## Mean nearest-neighbour distance and bulk modulus of crystals of space group I4/mmm

PET-OMat-S+D3(BJ) calculations in UPET 0.3.1 give the mean nearest-neighbour distance and bulk modulus of the 9 crystals of space group I4/mmm listed here.

```
crystal    mean nearest-neighbour distance (Å)  bulk modulus (GPa)
Ba4Bi2O                                   3.04                  34
Sc2InN3                                   2.22                 189
Ba4As2O                                   2.90                  41
Sc3In2N5                                  2.24                 188
Y2Sc3N5                                   2.26                 180
Hf2N2O                                    2.02                 165
Cs5Sr2Sb3                                 3.70                  16
Sc4InN5                                   2.22                 196
Ba4Sb2O                                   3.01                  37
```

- Of all entries, Sc4InN5 has the highest bulk modulus (196 GPa) and Cs5Sr2Sb3 the lowest (16 GPa).
- Bulk modulus and mean nearest-neighbour distance tend to move in opposite directions, a higher bulk modulus mostly paired with a smaller mean nearest-neighbour distance.
- One exception is Sc3In2N5. Its bulk modulus is higher than that of Hf2N2O, 188 GPa against 165 GPa, but its mean nearest-neighbour distance is larger, 2.24 Å against 2.02 Å.
- In the series Ba4As2O 41 GPa, Ba4Sb2O 37 GPa, Ba4Bi2O 34 GPa, one element moves down its group and the bulk modulus falls at each step.
- The mean bulk modulus is 184 GPa among the 5 crystals that contain nitrogen and 32 GPa among the rest.